This table contains 10 crystals that contain phosphorus. Their minimum optical phonon frequency, elastic constant C12, elastic constant C11 and elastic constant C44 were not taken from experiment but calculated with PET-OMat-S in UPET.

\begin{tabular}{lrrrrr}
\hline
crystal & structure & min. optical phonon at Γ (cm⁻¹) & C12 (GPa) & C11 (GPa) & C44 (GPa) \\
\hline
V2PN & R-3m & 204.6 & 146.72 & 282 & 85.40 \\
Al5AsP4 & I-4 & 136.9 & 49.10 & 131 & 58.20 \\
ZrCo3P2 & P6/mmm & 81.1 & 121.91 & 305 & 57.85 \\
Hf3P4 & I-43d & 63.1 & 87.60 & 219 & 58.18 \\
In4As2PN & P-42m & 58.0 & 48.23 & 86 & 34.61 \\
K4CdP2 & R-3m & 49.3 & 8.80 & 28 & 5.39 \\
Al2In3P4N & R3m & 40.5 & 47.35 & 129 & 32.48 \\
Ga4In3P7 & R3m & 34.8 & 39.61 & 121 & 33.93 \\
Rb4CuPBr3 & P-6m2 & 21.4 & 11.22 & 15 & 4.38 \\
LuTaP2Cl2 & R-3m & -93.0 & 66.15 & 97 & 24.83 \\
\hline
\end{tabular}

At the upper end of the range of minimum optical phonon frequency lies V2PN with 204.6 cm⁻¹. At the lower end lies LuTaP2Cl2 with -93.0 cm⁻¹. In general, a higher minimum optical phonon frequency goes with a higher elastic constant C44 in this table, although the relation does not hold for every pair. One deviation is found for K4CdP2 and Ga4In3P7. The minimum optical phonon frequency is 49.3 cm⁻¹ for K4CdP2 and 34.8 cm⁻¹ for Ga4In3P7, while the elastic constant C44 is 5.39 GPa and 33.93 GPa, so the elastic constant C44 of K4CdP2 is lower despite its higher minimum optical phonon frequency. Imaginary frequencies are reported as negative numbers in this table. Where such a value appears, the structure is not stable in this form.